The following 11 crystals that contain arsenic are shown with density, band gap and volume per atom. The calculations used PBE+D3 and were run in SIESTA. The mean atomic mass needs no calculation. The formula alone fixes it.

```
crystal      structure  density (g/cm³)  mean atomic mass (u)  band gap (eV)  volume per atom (Å³)
In4SbAs3         P-43m              5.4                 100.7          0.000                 30.82
In2SbAs           P3m1              5.4                 106.6          0.000                 32.64
In3SbAsP          Imm2              5.2                  95.4          0.000                 30.42
Ga3SbAs2         I-4m2              5.2                  80.1          0.000                 25.64
AlInAs2            R3m              4.6                  72.9          0.573                 26.12
Al3InSb2As2       Cmm2              4.4                  73.6          0.564                 27.95
Si3GeAs4O2          P1              4.0                  48.9          0.688                 20.42
Mg2AsBr           R-3m              3.7                  50.9          0.611                 22.92
Al3InAs2P2         R3m              3.6                  50.9          1.457                 23.48
Al2AsP          Pmn2_1              3.0                  40.0          1.421                 22.14
Li4AsH          I4_1/a              2.0                  17.3          0.847                 14.43
```

The volume per atom and the mean atomic mass tend to go together. A larger volume per atom usually comes with a higher mean atomic mass. Not every pair fits. For AlInAs2 the volume per atom is 26.12 Å³, for Ga3SbAs2 it is 25.64 Å³, so AlInAs2 has the larger volume per atom. Its mean atomic mass, 72.9 u, is still lower than that of Ga3SbAs2, 80.1 u. Crystals that contain antimony, 5 of them, have a mean volume per atom of 29.49 Å³. The remaining ones have a mean of 21.59 Å³. Measured band gaps are usually larger than those calculated with PBE+D3.